### The electronic permittivity, minimum direct gap and maximum zone-centre phonon frequency without LO shift of crystals that contain ytterbium

Here we report calculated electronic permittivity, minimum direct gap and maximum zone-centre phonon frequency without LO shift for 7 crystals that contain ytterbium. All values come from PBEsol calculations run in VASP 6.6.1.

```
crystal	electronic relative permittivity	minimum direct gap (eV)	max. phonon at Γ, no LO shift (cm⁻¹)
NaYbTe2 (R-3m)	7.75	2.25	159.92
NaYbSe2 (R-3m)	6.19	2.82	187.18
YbSe (rock salt)	6.15	2.52	137.45
Yb2Ti2O7 (Fd-3m)	6.01	2.60	790.86
NaYbS2 (R-3m)	5.37	3.11	283.34
YbH2 (Pnma)	4.80	3.74	1233.32
YbYAl2O6 (P-3m1)	3.81	3.97	844.25
```

The maximum zone-centre phonon frequency without LO shift is highest for YbH2 (1233.32 cm⁻¹) and lowest for YbSe (137.45 cm⁻¹). The minimum direct gap and the maximum zone-centre phonon frequency without LO shift largely go together in this set: a larger minimum direct gap usually comes with a higher maximum zone-centre phonon frequency without LO shift. One exception is given by NaYbSe2 and Yb2Ti2O7: the minimum direct gap is larger for NaYbSe2 (2.82 eV) than for Yb2Ti2O7 (2.60 eV), while the maximum zone-centre phonon frequency without LO shift is lower for NaYbSe2 (187.18 cm⁻¹) than for Yb2Ti2O7 (790.86 cm⁻¹). Going down the group in the series NaYbS2 283.34 cm⁻¹, NaYbSe2 187.18 cm⁻¹, NaYbTe2 159.92 cm⁻¹, the maximum zone-centre phonon frequency without LO shift falls at every step. The 3 crystals that contain sodium have a mean maximum zone-centre phonon frequency without LO shift of 210.15 cm⁻¹, compared with 751.47 cm⁻¹ for the rest.